What you see in the table are the volume per atom and elastic constant C12 of 12 crystals that contain calcium, calculated with PBEsol using the unnamed plane-wave code.

| crystal | structure | volume per atom (Å³) | C12 (GPa) |
|---|---|---|---|
| CaIn2Te4 | I-4 | 34.747 | 17 |
| Ca3GeP | Pm-3m | 30.104 | 12 |
| Ca2GaAgSe4 | I-42m | 29.096 | 42 |
| BaSrCa2Sb2O | I4mm | 28.229 | 33 |
| CaSn3Se4 | Pm-3m | 26.176 | 14 |
| CaMg2As2 | P-3m1 | 22.888 | 35 |
| CaMgBiF | P4/nmm | 21.937 | 25 |
| Sr2CaGa3Si3H3 | R3 | 17.540 | 40 |
| SrCaO2 | P-3m1 | 14.989 | 73 |
| CaCuN | P6_3/mmc | 13.014 | 114 |
| Ca2Ti2O5 | P4/mmm | 11.895 | 168 |
| Ca2TaAlO6 | Fm-3m | 11.241 | 108 |

If you sort by elastic constant C12, the volume per atom tends to drop as you go along. It is a tendency, not a strict rule. Not every pair fits. For Ca2GaAgSe4 the elastic constant C12 is 42 GPa and for CaMgBiF it is 25 GPa, so Ca2GaAgSe4 is ahead there. Its volume per atom, however, is larger: 29.096 Å³ for Ca2GaAgSe4, 21.937 Å³ for CaMgBiF. If we split the table, the 4 crystals that contain oxygen average 96 GPa in elastic constant C12, and the others average 37 GPa.